## Survey of crystals of space group R3m that contain carbon with respect to densities of states near the Fermi level

For 6 crystals of space group R3m that contain carbon, the densities of states near the Fermi level were calculated with r2SCAN using VASP. The results are collected in the following table. Mean atomic masses are included for reference. They follow from the formula and are not outputs of the calculations.

```
crystal    DOS within 0.2 eV of the Fermi level (states/eV per atom)  mean atomic mass (u)
TiNb4CN4                                                         0.4                 48.75
Zr2W2C3                                                          0.4                 83.74
Hf4TiC2N3                                                        0.2                 82.79
Si2Sn2C                                                          0.2                 61.12
Si2C3                                                            0.1                 18.44
GeSnC3                                                           0.0                 45.47
```

In general, the density of states near the Fermi level is higher where the mean atomic mass is higher, with some exceptions. Not every pair follows the trend, however. Hf4TiC2N3 has a higher mean atomic mass than TiNb4CN4, with 82.79 u compared with 48.75 u, but its density of states near the Fermi level of 0.2 states/eV per atom is lower than the 0.4 states/eV per atom of TiNb4CN4. For Zr2W2C3 and Hf4TiC2N3, the mean atomic mass values of 83.74 u and 82.79 u are nearly equal, whereas the density of states near the Fermi level values of 0.4 states/eV per atom and 0.2 states/eV per atom are not.